## Table of Fermi velocity and density of states near the Fermi level for crystals of two elements

The following table gives Fermi velocity and density of states near the Fermi level for 10 crystals of two elements. Each value is a calculated one. The method is PBEsol, and the program is FLEUR MaX-R8.1.

| crystal | mean Fermi velocity (×10⁵ m/s) | DOS within 0.2 eV of the Fermi level (states/eV per atom) |
|---|---|---|
| NaHg3 (Cu3Au type) | 9.8 | 0.3 |
| MgPb (C2/m) | 9.4 | 0.4 |
| IrSn2 (fluorite) | 7.6 | 0.4 |
| Si2Pb (I4/mmm) | 10.9 | 0.5 |
| ZrN (WC type) | 3.2 | 0.7 |
| Fe2Co (Fmmm) | 3.6 | 0.8 |
| TiIn (P4/mmm) | 3.6 | 0.8 |
| CoBi (NiAs type) | 4.1 | 0.8 |
| Cr2Tl (I4/mmm) | 3.0 | 0.9 |
| Ti3Ga (I4/mmm) | 2.6 | 0.9 |

There is an inverse trend between the density of states near the Fermi level and the Fermi velocity. Crystals with a higher density of states near the Fermi level mostly show a lower Fermi velocity. CoBi and ZrN break the pattern. The density of states near the Fermi level is 0.8 states/eV per atom for CoBi and 0.7 states/eV per atom for ZrN. The Fermi velocity is 4.1 ×10⁵ m/s for CoBi and 3.2 ×10⁵ m/s for ZrN, so that of CoBi is higher.